## Calculated values of lattice parameter c, effective electron mass and band gap across crystals of space group P-4

The table below lists the calculated lattice parameter c, effective electron mass and band gap of 7 crystals of space group P-4. All values were obtained with PBE in VASP.

| crystal | c (Å) | electron mass (mₑ) | band gap (eV) |
|---|---|---|---|
| Si3SnO8 | 7.849 | 0.80 | 3.77 |
| HfSi2SnO8 | 8.050 | 0.91 | 3.59 |
| Sc4AlGa3N8 | 9.399 | 0.77 | 2.54 |
| Y4AlGa3N8 | 8.514 | 0.30 | 1.93 |
| Na6SbPS8 | 7.259 | 0.58 | 1.79 |
| Al3Ga3In2N8 | 9.234 | 0.18 | 1.63 |
| AlGa3In4N8 | 9.530 | 0.07 | 0.48 |

The band gap and the effective electron mass largely move together, so a larger band gap mostly comes with a larger effective electron mass. Compare Si3SnO8 with HfSi2SnO8. The band gap is larger for Si3SnO8 (3.77 eV against 3.59 eV), but the effective electron mass of Si3SnO8 is smaller (0.80 mₑ against 0.91 mₑ). Of the entries, 4 crystals contain gallium, and their mean effective electron mass is 0.33 mₑ, whereas the remaining crystals average 0.76 mₑ. The effective electron mass ranges from 0.07 mₑ for AlGa3In4N8 up to 0.91 mₑ for HfSi2SnO8.